**Formation energy and mean nearest-neighbour distance across a set of crystals that contain iridium**

Each row of the table is one of 12 crystals that contain iridium, and the columns give the formation energy and mean nearest-neighbour distance. These values were obtained by calculation with LDA in SIESTA.

| crystal | structure | formation energy (eV/atom) | mean nearest-neighbour distance (Å) |
|---|---|---|---|
| IrRuO4 | P-42_1m | -1.40 | 1.928 |
| CoIrSi2 | P2_1 | -0.69 | 2.343 |
| Pt2Ir2SiGe3 | Pm | -0.49 | 2.443 |
| PtIrTe2S2 | Cm | -0.34 | 2.480 |
| Ga2Ir | P4/mmm | -0.25 | 2.549 |
| TiAlIr2 | P4/mmm | -0.96 | 2.636 |
| NiIr3 | Cu3Au type | 0.11 | 2.644 |
| Zr2AuIrSn2 | R3m | -0.74 | 2.688 |
| Pd3Ir | Cu3Au type | 0.13 | 2.701 |
| AgPt2IrMo4 | Pmm2 | -0.14 | 2.713 |
| IrMo | WC type | -0.23 | 2.713 |
| InIrBi | half-Heusler | 0.07 | 2.802 |

Sort the rows by mean nearest-neighbour distance and the formation energy mostly climbs along with it, so a larger mean nearest-neighbour distance usually means a higher formation energy. Not every pair follows this rule. TiAlIr2 has a larger mean nearest-neighbour distance than Pt2Ir2SiGe3 (2.636 Å against 2.443 Å), yet its formation energy is lower: -0.96 eV/atom against -0.49 eV/atom. Zr2AuIrSn2 and Pd3Ir have nearly the same mean nearest-neighbour distance, 2.688 Å and 2.701 Å, but clearly different formation energy: -0.74 eV/atom against 0.13 eV/atom.